## Computed formation energy and elastic constant C44: crystals that contain nickel

The table lists formation energy and elastic constant C44 for 13 crystals that contain nickel, calculated with PET-OMat-S in UPET.

| crystal | structure | formation energy (eV/atom) | C44 (GPa) |
|---|---|---|---|
| Co4NiSi10 | R-3m | -0.4404 | 61 |
| NiIrSi4 | R-3m | -0.4130 | 37 |
| Ni2PdRu2Si10 | R3m | -0.3113 | 33 |
| HfNiPb | half-Heusler | -0.3070 | 59 |
| Mg4GaNi5 | P4/m | -0.2248 | 75 |
| LaNiAg | P-6m2 | -0.2231 | 20 |
| InNiCuPd | F-43m | -0.1854 | 60 |
| Mn2NiPd | P4/mmm | -0.1152 | 87 |
| Fe6Co6NiPt | P4mm | -0.0367 | 116 |
| FeCo3Ni2 | P3m1 | 0.0105 | 69 |
| CoNi2Cu2 | R3m | 0.0343 | 62 |
| Ni3Ru | R-3m | 0.1126 | 95 |
| CoNi2Ru | R-3m | 0.1328 | 94 |

CoNi2Ru shows the highest formation energy here (0.1328 eV/atom), while Co4NiSi10 shows the lowest (-0.4404 eV/atom). Broadly, a crystal with a higher elastic constant C44 also has a higher formation energy. Compared with LaNiAg, Co4NiSi10 has a higher elastic constant C44 (61 GPa, 20 GPa) and still a lower formation energy (-0.4404 eV/atom, -0.2231 eV/atom). Similar elastic constant C44, different formation energy: Co4NiSi10 has 61 GPa and -0.4404 eV/atom, CoNi2Cu2 has 62 GPa and 0.0343 eV/atom.